# Results for phosphorus-doped crystals that contain arsenic: gap between filled and empty levels, substitution energy and change in volume per atom

We report the calculated gap between filled and empty levels, substitution energy and change in volume per atom of 12 phosphorus-doped crystals that contain arsenic. All values come from r2SCAN runs in the unnamed code.

| crystal | crystal structure | defect | gap between filled and empty levels (eV) | substitution energy (eV) | change in volume (%) |
|---|---|---|---|---|---|
| Ca4In4SbAs3 | R3m | P-doped, cell of 48 atoms | 0.061 | −0.30 | −1.248 |
| AlAs | wurtzite | P-doped, cell of 48 atoms | 2.126 | −0.20 | −0.452 |
| GaIn3As4 | R3m | P-doped, cell of 32 atoms | 0.090 | −0.02 | −0.688 |
| ZnCdAs4 | F222 | P-doped, cell of 24 atoms | 0.760 | 0.00 | −0.851 |
| ZnSnAs2 | I-42d | P-doped, cell of 32 atoms | 0.376 | 0.01 | −0.699 |
| ZnIn2SnAs4 | I-42m | P-doped, cell of 32 atoms | 0.225 | 0.04 | −0.663 |
| Ga6In2Sb3As5 | P3m1 | P-doped, cell of 48 atoms | 0.000 | 0.08 | −0.466 |
| In2SbAs | I-42d | P-doped, cell of 32 atoms | 0.037 | 0.10 | −0.728 |
| Sr2As | I4/mmm | P-doped, cell of 30 atoms | 0.000 | 0.31 | −0.535 |
| MgGeAs2 | I-42d | P-doped, cell of 32 atoms | 0.000 | 1.39 | −0.049 |
| InAs | zinc blende | P-doped, cell of 32 atoms | 0.359 | 2.62 | −0.380 |
| GaAs | zinc blende | P-doped, cell of 32 atoms | 0.267 | 2.90 | 0.982 |

The change in volume per atom spans from −1.248 % for P-doped Ca4In4SbAs3 to 0.982 % for P-doped GaAs. Crystals with a larger change in volume per atom tend to have a higher substitution energy as well. The trend does not hold for P-doped AlAs and P-doped In2SbAs. Although the change in volume per atom of P-doped AlAs is larger (−0.452 % versus −0.728 %), its substitution energy, −0.20 eV, is lower than that of P-doped In2SbAs, 0.10 eV. Averaged over the 3 crystals that contain gallium, the change in volume per atom is −0.057 %. The remaining crystals average −0.623 %. Defect energies are referenced to the pure elements as reservoirs for exchanged atoms, and all defects are neutral.